This memo covers 14 crystals of two elements. For each one the table gives elastic constant C13, Poisson's ratio, longitudinal speed of sound and Debye temperature, as calculated with PET-OMAD-S in UPET.

| crystal | C13 (GPa) | Poisson's ratio | longitudinal speed of sound (km/s) | elastic Debye temperature (K) |
|---|---|---|---|---|
| SrGe2 (CdI2 type) | 34.4 | 0.27 | 3.96 | 254.4 |
| CuBr (wurtzite) | 42.9 | 0.41 | 3.49 | 161.8 |
| PtRu2 (CdI2 type) | 153.9 | 0.28 | 5.64 | 432.5 |
| Ta2Nb (CdI2 type) | 147.3 | 0.41 | 3.81 | 189.3 |
| MgSe (R3m) | 34.3 | 0.39 | 4.28 | 203.1 |
| CaGe2 (CdI2 type) | 34.7 | 0.28 | 4.39 | 286.6 |
| Ba2Sb (I4/mmm) | 15.8 | 0.25 | 2.87 | 158.0 |
| Ta3Al5 (P4/mmm) | 90.1 | 0.27 | 5.20 | 382.5 |
| Zr3Pd5 (P4/mmm) | 110.1 | 0.38 | 4.55 | 264.7 |
| NbP (WC type) | 144.5 | 0.26 | 6.84 | 518.2 |
| AlB2 (P6/mmm) | -0.4 | 0.26 | 10.11 | 932.6 |
| Ga3Ni2 (P-3m1) | 75.1 | 0.29 | 5.14 | 389.8 |
| LiO (P6_3/mmc) | 8.9 | 0.22 | 7.92 | 785.8 |
| TiO2 (rutile) | 157.8 | 0.32 | 8.82 | 689.0 |

Sorting by longitudinal speed of sound mostly sorts by Debye temperature as well: crystals with a higher longitudinal speed of sound generally show a higher Debye temperature. The trend breaks for MgSe and SrGe2. With 4.28 km/s against 3.96 km/s, the longitudinal speed of sound of MgSe is higher, while its Debye temperature of 203.1 K is lower than the 254.4 K of SrGe2. The longitudinal speed of sound is highest for AlB2, at 10.11 km/s, and lowest for Ba2Sb, at 2.87 km/s.